For 11 crystals that contain nitrogen, we calculate the band gaps with LAK, running the calculations in VASP 6.6.1, and collect the results in the table below. We take the structures as relaxed with PBEsol and do not relax them again. The mean atomic mass is simple arithmetic on the formula, not an output of the calculations.

```
crystal            band gap (eV)  mean atomic mass (u)
In8AsN7 (Fmm2)               0.0                    68
AlGaSbN (P3m1)               0.0                    58
TaCrN2 (R-3m)                0.0                    65
Sc2MoN2O2 (P-6m2)            0.0                    35
MgZnNF (P-6m2)               0.3                    31
Sc2AlN3 (Immm)               1.1                    26
Al2B2PN3 (P3m1)              1.5                    19
AlIn2N3 (C2/c)               1.8                    50
AgNO3 (R3c)                  1.9                    34
SiGeN2O (P2_1)               4.6                    29
MgSiN2 (Pna2_1)              5.2                    20
```

Crystals with a higher mean atomic mass mostly have a smaller band gap. The trend does not hold for AlIn2N3 and MgZnNF. The mean atomic mass of AlIn2N3 (50 u) exceeds that of MgZnNF (31 u), while the band gap of AlIn2N3 (1.8 eV) is larger than the 0.3 eV of MgZnNF.